Calculations with revPBE+D3(BJ), performed in CP2K, provide the electron affinity and minimum direct gap of the 9 films that contain oxygen gathered in the following table. All calculations start from crystal structures that were first relaxed with PBEsol.

```
crystal,crystal structure,film,electron affinity (eV),minimum direct gap (eV)
Al2O3(100),C2/m,11.5 Å,2.4,4.648
SiO2(0001),P3_221,9.1 Å,4.4,3.890
La2AlGaO6(100),I4/m,10.8 Å,2.6,3.435
MgSnO3(0001),R-3,14.1 Å,3.3,3.073
MgO(11-20),wurtzite,6.6 Å,2.3,3.060
SiGeO4(100),Pmn2_1,5.6 Å,5.2,2.854
InGaZnO4(11-20),R3m,6.6 Å,4.5,1.829
In2O3(0001),R-3c,14.6 Å,5.0,1.316
K2HgO2(100),I4/mmm,7.8 Å,1.4,1.240
```

The minimum direct gap ranges from 1.240 eV for K2HgO2(100) to 4.648 eV for Al2O3(100). The minimum direct gap does not follow the electron affinity in any recognizable way across these crystals.